## The band gaps of crystals of three elements

The band gaps of 13 crystals of three elements are shown below. They were computed with VASP at the r2SCAN level. The mean atomic mass comes from the formula alone, not from the calculations.

```
crystal                     band gap (eV)  mean atomic mass (u)
YSi2C2 (P4/mbm)                       0.0                  33.8
ZrTi3C4 (Cmmm)                        0.0                  35.4
HfTi3O8 (Pmm2)                        3.3                  37.5
CaAl2Cu2 (I4/mmm)                     0.0                  44.2
HfSiO4 (I4_1/amd)                     6.1                  45.1
GaB3As4 (Pmm2)                        0.7                  50.2
GaB2As3 (I-4m2)                       0.8                  52.7
BeCd3S4 (P-43m)                       2.2                  59.3
Sc2SnS (P-6m2)                        0.0                  60.2
TlSbS4 (F-43m)                        0.0                  75.7
B4Bi3P (I-42m)                        0.6                  87.6
ScSbTe (I4/mmm)                       0.1                  98.1
BaTlBr3 (cubic perovskite)            3.4                 116.3
```

These crystals show no clear trend in the mean atomic mass with the band gap.